Films with (001) faces: work function and density of states near the Fermi level

Using PBEsol in VASP, I worked out the work function and density of states near the Fermi level for 14 films with (001) faces, and these calculated values make up the table below. Prior to the calculations reported here, each structure was relaxed with PBE.

| crystal | crystal structure | film | work function (eV) | DOS within 0.2 eV of the Fermi level (states/eV per atom) |
|---|---|---|---|---|
| Fe(001) | bcc | 9.9 Å | 4.0 | 1.17 |
| TiSi(001) | Pnma | 7.5 Å | 4.1 | 1.07 |
| Mn2As(001) | P4/nmm | 12.6 Å | 3.6 | 1.06 |
| TiCu(001) | P4/nmm | 17.8 Å | 4.2 | 0.97 |
| W(001) | bcc | 20.7 Å | 4.2 | 0.71 |
| NiGe(001) | Pnma | 5.8 Å | 4.4 | 0.57 |
| NiBi2(001) | C2/m | 10.9 Å | 4.1 | 0.52 |
| TiN(001) | rock salt | 14.9 Å | 3.0 | 0.47 |
| SrPtSi(001) | P2_13 | 13.1 Å | 3.4 | 0.46 |
| AlNi3Si2(001) | – | 8 Å, Al at the surface | 4.0 | 0.38 |
| HfN(001) | rock salt | 18.2 Å | 2.4 | 0.30 |
| Al2Cu2Pt(001) | C2/m | 13.4 Å | 3.9 | 0.29 |
| WO2(001) | P4_2/mnm | 5.4 Å | 4.0 | 0.19 |
| HfC(001) | rock salt | 11.6 Å | 4.3 | 0.15 |

Of the crystals in the table, NiGe(001) has the largest work function (4.4 eV) and HfN(001) has the smallest work function (2.4 eV). No clear trend links the density of states near the Fermi level to the work function in this set of results.